For 7 films with (10-10) faces, the band gap, ionisation energy and electron affinity given below were calculated with WC using GPAW 26.7.0. A relaxation with r2SCAN preceded these calculations and fixed the structures.

| crystal | crystal structure | film | band gap (eV) | ionisation energy (eV) | electron affinity (eV) |
|---|---|---|---|---|---|
| GaSb(10-10) | wurtzite | 14.9 Å | 0.4 | 4.46 | 4.048 |
| Mg3Zn2CdTe6(10-10) | P31m | 20.1 Å | 1.7 | 5.51 | 3.857 |
| CdSe(10-10) | wurtzite | 7.6 Å | 1.3 | 5.72 | 4.418 |
| ZnO(10-10) | wurtzite | 11.4 Å | 0.9 | 5.76 | 4.900 |
| MoBiF6(10-10) | R-3 | 4.9 Å | 1.0 | 4.89 | 3.844 |
| MgS(10-10) | wurtzite | 13.9 Å | 3.1 | 6.40 | 3.335 |
| SiC(10-10) | wurtzite | 10.7 Å, H-capped | 2.6 | 4.91 | 2.293 |

A larger electron affinity tends to go with a smaller band gap in this table. Mg3Zn2CdTe6(10-10) and MoBiF6(10-10) go against this tendency: Mg3Zn2CdTe6(10-10) has the larger electron affinity (3.857 eV against 3.844 eV), yet its band gap, 1.7 eV, is larger than that of MoBiF6(10-10), 1.0 eV. Of all entries, MgS(10-10) has the largest band gap (3.1 eV) and GaSb(10-10) has the smallest (0.4 eV).